This table gives volume per atom and density for 12 crystals of three elements. Calculations done in SevenNet at the SevenNet-l3i5 level. Mean atomic mass here is a formula value, not an output of the runs.

```json
[
  {"crystal": "La3LuO6", "structure": "Pm", "volume per atom (Å³)": 16.15, "density (g/cm³)": 7.070, "mean atomic mass (u)": 68.8},
  {"crystal": "Sc3InN4", "structure": "C2/c", "volume per atom (Å³)": 11.92, "density (g/cm³)": 5.323, "mean atomic mass (u)": 38.2},
  {"crystal": "NaZnF3", "structure": "cubic perovskite", "volume per atom (Å³)": 13.34, "density (g/cm³)": 3.618, "mean atomic mass (u)": 29.1},
  {"crystal": "GaIn3O6", "structure": "R3", "volume per atom (Å³)": 12.40, "density (g/cm³)": 6.831, "mean atomic mass (u)": 51.0},
  {"crystal": "Cu3Ag2Se4", "structure": "P-43m", "volume per atom (Å³)": 22.14, "density (g/cm³)": 6.019, "mean atomic mass (u)": 80.3},
  {"crystal": "NaLiSe2", "structure": "P3m1", "volume per atom (Å³)": 22.97, "density (g/cm³)": 3.395, "mean atomic mass (u)": 47.0},
  {"crystal": "NaLiO2", "structure": "Cmcm", "volume per atom (Å³)": 11.74, "density (g/cm³)": 2.189, "mean atomic mass (u)": 15.5},
  {"crystal": "Ti2Se2O", "structure": "P-6m2", "volume per atom (Å³)": 17.66, "density (g/cm³)": 5.072, "mean atomic mass (u)": 53.9},
  {"crystal": "Li2InCd", "structure": "Heusler", "volume per atom (Å³)": 18.82, "density (g/cm³)": 5.318, "mean atomic mass (u)": 60.3},
  {"crystal": "Li8GeO6", "structure": "R-3", "volume per atom (Å³)": 8.38, "density (g/cm³)": 2.961, "mean atomic mass (u)": 14.9},
  {"crystal": "NiPt4Si5", "structure": "P3m1", "volume per atom (Å³)": 15.86, "density (g/cm³)": 10.257, "mean atomic mass (u)": 97.9},
  {"crystal": "HfGe3Sn4", "structure": "P3m1", "volume per atom (Å³)": 29.93, "density (g/cm³)": 6.042, "mean atomic mass (u)": 108.9}
]
```

Density runs from 2.189 g/cm³ for NaLiO2 up to 10.257 g/cm³ for NiPt4Si5. Trend: higher density, higher mean atomic mass. It holds for most rows, not all. Compare La3LuO6 and HfGe3Sn4. La3LuO6 has the higher density, 7.070 g/cm³ against 6.042 g/cm³. But its mean atomic mass is lower, 68.8 u against 108.9 u. Density of HfGe3Sn4 is lower than that of La3LuO6. This is despite its heavier atoms. The reason is the volume per atom: 29.93 Å³ for HfGe3Sn4, 16.15 Å³ for La3LuO6. Density is mean atomic mass divided by that volume.